# Values of mean nearest-neighbour distance and Poisson's ratio obtained for crystals of space group P-43m that contain phosphorus

This section records the mean nearest-neighbour distance and Poisson's ratio calculated for 18 crystals of space group P-43m that contain phosphorus. All values came from MACE-MPA-0 calculations carried out in MACE.

| crystal | mean nearest-neighbour distance (Å) | Poisson's ratio |
|---|---|---|
| B4AsP3 | 1.984 | 0.258 |
| Ga4AsP3 | 2.402 | 0.272 |
| Cu3Sb2P4 | 2.498 | 0.383 |
| GaB3P4 | 2.038 | 0.280 |
| Al4AsP3 | 2.393 | 0.302 |
| AlB3P4 | 2.032 | 0.289 |
| In4As3P | 2.631 | 0.325 |
| In4PN3 | 2.244 | 0.345 |
| Ga4As3P | 2.430 | 0.271 |
| Al4As3P | 2.425 | 0.311 |
| Li4Mg4AsP3 | 2.607 | 0.235 |
| InB3P4 | 2.096 | 0.330 |
| In4AsP3 | 2.602 | 0.322 |
| Mg3Pd3P4 | 2.482 | 0.375 |
| In4Sb3P | 2.714 | 0.322 |
| Li4Zn4AsP3 | 2.508 | 0.248 |
| Si3P4 | 2.281 | 0.284 |
| Li4Zn4As3P | 2.537 | 0.262 |

The highest Poisson's ratio in the table was that of Cu3Sb2P4 (0.383), and the lowest was that of Li4Mg4AsP3 (0.235). Across these crystals, the Poisson's ratio varied without any evident pattern with respect to the mean nearest-neighbour distance. Along the series AlB3P4 0.289, GaB3P4 0.280, InB3P4 0.330, steps down the group did not all move the Poisson's ratio in the same direction. The crystals In4As3P and Li4Mg4AsP3 had nearly the same mean nearest-neighbour distance (2.631 Å and 2.607 Å) but clearly different values of Poisson's ratio (0.325 and 0.235).